The following table summarises the effective hole mass and mean nearest-neighbour distance of 7 crystals of space group Imm2 that contain nitrogen, each calculated with GFN1-xTB as implemented in tblite.

| crystal | hole mass (mₑ) | mean nearest-neighbour distance (Å) |
|---|---|---|
| B4PN3 | 1.194 | 1.52 |
| AlB3PN3 | 1.111 | 1.56 |
| B4P3N | 0.467 | 1.65 |
| B5P3N2 | 0.359 | 1.73 |
| B3P2N | 0.318 | 1.73 |
| B5As3N2 | 0.293 | 1.75 |
| B3As2N | 0.264 | 1.76 |

In most cases, a larger effective hole mass goes together with a smaller mean nearest-neighbour distance. Of all entries, B3As2N shows the largest mean nearest-neighbour distance, at 1.76 Å, while B4PN3 shows the smallest mean nearest-neighbour distance, at 1.52 Å.